Summary of elastic constant C33, elastic constant C13 and volume per atom across crystals of space group P4/mmm

The table below gives the elastic constant C33, elastic constant C13 and volume per atom of 9 crystals of space group P4/mmm, all calculated with PBEsol in VASP.

| crystal | C33 (GPa) | C13 (GPa) | volume per atom (Å³) |
|---|---|---|---|
| CrIr | 519.3 | 237.8 | 12.73 |
| NbIrRu2 | 447.5 | 244.4 | 14.38 |
| TaWGe4 | 374.7 | 91.9 | 15.38 |
| CuPt2W | 335.7 | 206.0 | 14.17 |
| FeNiSi4 | 240.0 | 157.2 | 12.74 |
| ZnNi | 201.3 | 155.3 | 11.50 |
| Mg5ZnSe6 | 128.8 | 37.0 | 19.92 |
| CdCu | 110.9 | 106.3 | 15.45 |
| RbCu4S3 | 67.9 | 41.2 | 17.32 |

If you compare two crystals, the one with the larger volume per atom usually has the lower elastic constant C13. There are exceptions, such as NbIrRu2 compared with ZnNi. The volume per atom is larger for NbIrRu2, at 14.38 Å³ rather than 11.50 Å³, and yet the elastic constant C13 is higher, at 244.4 GPa rather than 155.3 GPa. The volume per atom ranges from 11.50 Å³ for ZnNi up to 19.92 Å³ for Mg5ZnSe6.